Listed below are 9 crystals of three elements together with their net spin moment per atom, Fermi velocity and degree of spin polarisation near the Fermi level. These quantities were computed with PW91, and the calculations were run in VASP. The calculations rest on crystal structures obtained beforehand by relaxation with PBE. The mean atomic mass requires no calculation of the crystal, since it is fixed by the chemical formula.

```
crystal	net moment per atom (μB)	mean atomic mass (u)	mean Fermi velocity (×10⁵ m/s)	degree of spin polarisation (%)
ScTaCo2 (P4/mmm)	0.3	85.9	2.543	4.19
VMnP2 (P-3m1)	0.4	42.0	2.436	0.77
Fe2SbP (P-6m2)	0.4	66.1	2.969	25.22
NbMnP2 (P-3m1)	0.5	52.4	2.994	10.00
TaMnP2 (P-3m1)	0.5	74.5	3.204	12.50
Fe2BiP (P-6m2)	0.5	87.9	1.927	66.82
Fe2GeP (P-6m2)	0.6	53.8	3.269	36.59
TiMnCo2 (Heusler)	1.2	55.2	2.890	53.23
Fe2CoNi (P2/m)	1.9	57.3	2.615	66.61
```

- The degree of spin polarisation near the Fermi level ranges from 0.77 % for VMnP2 to 66.82 % for Fe2BiP.
- The degree of spin polarisation near the Fermi level and the net spin moment per atom vary largely in the same direction: a higher degree of spin polarisation near the Fermi level usually coincides with a larger net spin moment per atom.
- A counterexample is provided by Fe2SbP and NbMnP2. With a degree of spin polarisation near the Fermi level of 25.22 %, Fe2SbP exceeds the 10.00 % of NbMnP2 in this respect, yet its net spin moment per atom is smaller: 0.4 μB, as opposed to 0.5 μB for NbMnP2.
- For the crystals VMnP2 0.77 %, NbMnP2 10.00 %, TaMnP2 12.50 %, related by substitution of one element down a group of the periodic table, each step brings an increase in the degree of spin polarisation near the Fermi level.
- Among the crystals in the table, 4 contain iron. Their mean degree of spin polarisation near the Fermi level is 48.81 %, compared with 16.14 % for the remainder.